Computed distance to the site's neighbours and change in volume per atom across point defects in crystals that contain yttrium

This brief covers 13 point defects in crystals that contain yttrium. Their distance to the site's neighbours and change in volume per atom were calculated with MACE-MPA-0, run in MACE 0.3.16.

| crystal | crystal structure | defect | mean distance to neighbours (Å) | change in volume (%) |
|---|---|---|---|---|
| Y2TaNbO8 | P2 | 12.5% N | 1.9510 | 0.946 |
| YMn2O4 | C2/c | 12.5% Fe | 1.9632 | -0.315 |
| Y8C3N | R-3m | 3.12% Hf | 2.1974 | -1.110 |
| YScInN3 | P3m1 | Hf-doped, cell of 24 atoms | 2.2710 | 0.006 |
| Y2Sc2Al3N7 | R-3m | 14.3% O | 2.2933 | 2.757 |
| Y2Sc4O9 | R3 | 11.1% N | 2.3191 | 0.708 |
| Y3Sc5N8 | Cmm2 | 6.25% C | 2.3789 | 0.850 |
| YCo5 | P6/mmm | 3.33% Ni | 2.4402 | -0.012 |
| Y3InC | Pm-3m | 12.5% N | 2.4416 | -0.486 |
| YC2 | I4/mmm | Zr-doped, cell of 24 atoms | 2.5469 | -2.713 |
| YP | rock salt | 25% Zr | 2.7853 | -5.134 |
| Y3BePS4 | P-43m | C-doped, cell of 36 atoms | 2.8786 | -1.665 |
| Y2CoRu3 | R-3m | 12.5% Hf | 3.0815 | -1.309 |

- The change in volume per atom of Y2Sc2Al3N7 with 14.3% O is the largest in the table, at 2.757 %, and that of YP with 25% Zr the smallest, at -5.134 %.
- The change in volume per atom and the distance to the site's neighbours broadly run in opposite directions: crystals with a larger change in volume per atom generally have a smaller distance to the site's neighbours.
- Compare Y3Sc5N8 with 6.25% C with YMn2O4 with 12.5% Fe: the change in volume per atom is 0.850 % against -0.315 %, so larger for Y3Sc5N8 with 6.25% C, while the distance to the site's neighbours of Y3Sc5N8 with 6.25% C is larger, 2.3789 Å against 1.9632 Å.
- The 4 crystals that contain scandium have a mean change in volume per atom of 1.080 %, against -1.311 % for the others.